# Mean nearest-neighbour distance and surface energy of films with (11-20) faces

Tabulated are calculated mean nearest-neighbour distance and surface energy (SevenNet-0, SevenNet) for 12 films with (11-20) faces.

\begin{tabular}{lrrrr}
\hline
crystal & crystal structure & film & mean nearest-neighbour distance (Å) & surface energy (J/m²) \\
\hline
AlB2(11-20) & P6/mmm & 10.5 Å & 1.918 & 1.431 \\
CoNiSi4(11-20) & R-3m & 9.4 Å & 2.286 & 0.989 \\
NaTiO2(11-20) & R-3m & 6.0 Å & 2.031 & 0.731 \\
HgSnCO(11-20) & R3m & 10.9 Å & 2.088 & 0.614 \\
GaInSbAs(11-20) & R3m & 8.8 Å & 2.563 & 0.379 \\
Zn2Cd2SeS3(11-20) & R3m & 6.0 Å & 2.396 & 0.363 \\
BeTe(11-20) & wurtzite & 4.0 Å & 2.367 & 0.363 \\
ZnCuSe2(11-20) & R3m & 5.9 Å & 2.396 & 0.336 \\
In3Sb2As(11-20) & P-3m1 & 8.2 Å & 2.855 & 0.243 \\
Cd5Te4S(11-20) & R3m & 9.0 Å & 2.723 & 0.144 \\
MgSnPbSe3(11-20) & P3m1 & 4.1 Å & 2.707 & 0.123 \\
CsGeBr3(11-20) & R3m & 4.0 Å & 2.778 & 0.055 \\
\hline
\end{tabular}

Mean nearest-neighbour distance and surface energy tend to move in opposite directions across the table. The trend does not hold for In3Sb2As(11-20) and MgSnPbSe3(11-20): with a larger mean nearest-neighbour distance (2.855 Å against 2.707 Å), In3Sb2As(11-20) has a higher surface energy (0.243 J/m² against 0.123 J/m²). The surface energy is highest for AlB2(11-20), at 1.431 J/m², and lowest for CsGeBr3(11-20), at 0.055 J/m².